The effective electron mass, effective hole mass and band gap of crystals of three elements

The table below gives the effective electron mass, effective hole mass and band gap of 10 crystals of three elements, calculated with optB86b-vdW in VASP 6.6.1. Before these calculations, the crystal structures were relaxed with PBE.

```
crystal    structure  electron mass (mₑ)  hole mass (mₑ)  band gap (eV)
HfSiO4        Pmc2_1               0.582            3.32           4.57
InCu7O4         C2/m               0.237            1.47           0.55
GeSe4C            Cc               1.256            0.99           1.18
AlIn3O6           R3               0.199            2.68           1.63
LuAlO3           R32               0.395            1.64           4.09
Sc4GaN5         R-3m               0.319            0.64           0.39
HfGeO4        I4_1md               0.328            1.78           1.77
Zr2HfO6        P-3m1               0.911            0.72           3.42
Si9Ge3N16         P1               0.500            1.50           3.77
GeTe4C            Cc               0.523            0.32           0.32
```

The effective hole mass ranges from 0.32 mₑ for GeTe4C to 3.32 mₑ for HfSiO4. Crystals with a larger effective hole mass tend to have a larger band gap as well. Compare AlIn3O6 with Si9Ge3N16: the effective hole mass is 2.68 mₑ for AlIn3O6 and 1.50 mₑ for Si9Ge3N16, so larger for AlIn3O6, whereas the band gap of AlIn3O6, 1.63 eV, is smaller than that of Si9Ge3N16, 3.77 eV. Averaged over the 6 crystals that contain oxygen, the effective hole mass is 1.94 mₑ. For the others the mean is 0.86 mₑ.